### Table of computed density and mean nearest-neighbour distance for crystals that contain carbon

Listed below are 14 crystals that contain carbon together with their density and mean nearest-neighbour distance. These quantities were computed with rev-vdW-DF2, and the calculations were run in VASP. Unlike the other quantities, the mean atomic mass is determined by the formula alone and was not calculated.

| crystal | structure | density (g/cm³) | mean atomic mass (u) | mean nearest-neighbour distance (Å) |
|---|---|---|---|---|
| GePb3C2 | Imm2 | 8.642 | 120 | 2.4008 |
| WC | R3m | 15.531 | 98 | 2.1878 |
| Ta2Si4GeC5 | P3m1 | 6.680 | 51 | 1.9737 |
| GeC | P3m1 | 5.474 | 42 | 1.8807 |
| Hf2Si6Ge3C5 | P3m1 | 5.734 | 50 | 2.0535 |
| PbC11 | P-6m2 | 4.045 | 28 | 1.6385 |
| HfSiSnC | R3m | 7.908 | 84 | 2.2721 |
| TaSi2C3 | P3m1 | 6.729 | 46 | 1.8693 |
| YZnTlC2 | P-4m2 | 6.731 | 77 | 2.4006 |
| Nb2Mo2CN3 | P3m1 | 8.479 | 54 | 2.1801 |
| Hf2Si3GeC4 | R3m | 6.833 | 56 | 2.0062 |
| Si2Ge3C3 | P3m1 | 4.443 | 39 | 1.9049 |
| Si3GeC2 | P6_3mc | 3.592 | 30 | 1.9803 |
| Se2C | Cmce | 3.342 | 57 | 1.7115 |

Crystals with a larger mean nearest-neighbour distance generally have a higher density as well, although the relation is not strict. A counterexample is provided by Si3GeC2 and TaSi2C3. With a mean nearest-neighbour distance of 1.9803 Å, Si3GeC2 exceeds the 1.8693 Å of TaSi2C3 in this respect, yet its density is lower: 3.592 g/cm³, as opposed to 6.729 g/cm³ for TaSi2C3. In the comparison of YZnTlC2 with Nb2Mo2CN3, the expected relation is again not observed: YZnTlC2 shows the larger mean nearest-neighbour distance (2.4006 Å versus 2.1801 Å), and yet its density of 6.731 g/cm³ is lower than the value of 8.479 g/cm³ for Nb2Mo2CN3. The values of the density span the interval between 3.342 g/cm³, found for Se2C, and 15.531 g/cm³, found for WC. With mean nearest-neighbour distances of 2.1878 Å and 2.1801 Å, WC and Nb2Mo2CN3 are nearly alike in this respect. Their densities, however, are 15.531 g/cm³ and 8.479 g/cm³ respectively.